Computed refractive index at 193 nm, density and mean nearest-neighbour distance, crystals of three elements

For 15 crystals of three elements, the table gives the refractive index at 193 nm, density and mean nearest-neighbour distance as calculated with r2SCAN+rVV10 in VASP.

| crystal | structure | refractive index at 193 nm | density (g/cm³) | mean nearest-neighbour distance (Å) |
|---|---|---|---|---|
| SiC2N4 | Pn-3m | 1.68 | 1.23 | 1.2692 |
| Al2PN | Amm2 | 2.29 | 2.69 | 1.9288 |
| ScFeO3 | P4mm | 2.04 | 4.15 | 1.9291 |
| Ge3SnO6 | R3 | 1.83 | 5.08 | 1.9362 |
| Ga2PN | Amm2 | 1.86 | 4.57 | 1.9495 |
| Mn3MoO6 | R-3 | 2.14 | 5.19 | 1.9654 |
| Mn3TeO6 | R-3 | 2.45 | 5.39 | 1.9786 |
| GeSn3O6 | R3 | 1.83 | 5.45 | 2.0291 |
| LaFeO3 | P4mm | 1.91 | 6.75 | 2.0688 |
| ZnGeSe | P3m1 | 1.00 | 6.22 | 2.6479 |
| CdHgS2 | P4/mmm | 1.33 | 7.63 | 2.7346 |
| CdHg3S4 | Pm-3m | 1.22 | 8.45 | 2.7449 |
| HgGeSe | P3m1 | 0.76 | 7.80 | 2.7483 |
| CdGeSe | P3m1 | 0.91 | 6.49 | 2.7707 |
| Lu3ScSb4 | Pm-3m | 1.51 | 8.07 | 3.0066 |

The refractive index at 193 nm ranges from 0.76 for HgGeSe to 2.45 for Mn3TeO6. Most crystals that have a higher refractive index at 193 nm show a smaller mean nearest-neighbour distance. The tendency does not hold for Mn3TeO6 and SiC2N4. With 2.45 against 1.68, Mn3TeO6 has the higher refractive index at 193 nm, yet its mean nearest-neighbour distance (1.9786 Å) is larger than that of SiC2N4 (1.2692 Å). Along ZnGeSe 1.00, CdGeSe 0.91, HgGeSe 0.76, where one element moves down its group, the refractive index at 193 nm falls step by step.